Mean nearest-neighbour distance and density of crystals that contain nitrogen from calculation

In a series of the chgnet package calculations with CHGNet 0.3.0, the mean nearest-neighbour distance and density were determined for 12 crystals that contain nitrogen, and the table summarizes the outcome.

```
crystal      structure  mean nearest-neighbour distance (Å)  density (g/cm³)
V2WN3               P3                               1.9886            9.070
Hf2Ti3N5          R-3m                               2.1709            9.063
HfTiNb2C2N2       P3m1                               2.2128            8.684
GaIn3N4            R3m                               2.0967            6.509
ScGa2InN4         P3m1                               2.0127            5.472
Ga3AlN4           P3m1                               1.9409            5.305
Ti2CN             R-3m                               2.1267            5.110
TiAlN2          P4/nmm                               2.0140            4.702
GaAlN2          Pmc2_1                               1.9195            4.645
GaBPN             P3m1                               1.7852            4.215
BN           rock salt                               1.7734            3.695
Sc2B3N5            R3m                               1.6698            3.618
```

The calculated density reaches its largest value for V2WN3, namely 9.070 g/cm³, and its smallest for Sc2B3N5, namely 3.618 g/cm³. Crystals with a higher density tend to have a larger mean nearest-neighbour distance as well, although the trend is not strict. One pair that departs from this trend is V2WN3 and Ti2CN. Although the density of V2WN3 is higher (9.070 g/cm³ compared with 5.110 g/cm³), its mean nearest-neighbour distance of 1.9886 Å is smaller than the 2.1267 Å found for Ti2CN.